For 16 crystals of space group C2/m we computed the density and maximum zone-centre phonon frequency without LO shift with PET-MAD-S 1.6 in UPET 0.3.1, and the results are collected in the table.

```
crystal,density (g/cm³),"max. phonon at Γ, no LO shift (cm⁻¹)"
W6C5,16.266,735.0
Sr2Ta2GaIr4,11.549,276.2
HfTiN2,9.886,602.9
Pb5SeS4,7.561,215.3
SrW2O6,7.278,767.9
WMoB8,7.220,897.8
Zn3Te2Se,6.662,177.4
Sn5PbTe6,6.564,111.0
NaCo2AgO4,6.558,579.2
Zr2Ti3N5,6.158,587.9
GeSn5Se6,5.925,145.3
NaZnGa8,5.513,245.9
Sn5PbS6,5.466,221.1
InCuF4,4.975,484.6
TaVSe5,4.696,375.0
Sc2AlN3,4.229,748.1
```

The density spans the range from 4.229 g/cm³ for Sc2AlN3 to 16.266 g/cm³ for W6C5. In this table the density and the maximum zone-centre phonon frequency without LO shift show no clear relation to each other. For the 3 crystals that contain tungsten, the density averages 10.255 g/cm³, compared with 6.596 g/cm³ for all the others. For Zn3Te2Se the density is 6.662 g/cm³, for NaCo2AgO4 it is 6.558 g/cm³, almost the same. Their maximum zone-centre phonon frequency without LO shift, on the other hand, is 177.4 cm⁻¹ and 579.2 cm⁻¹.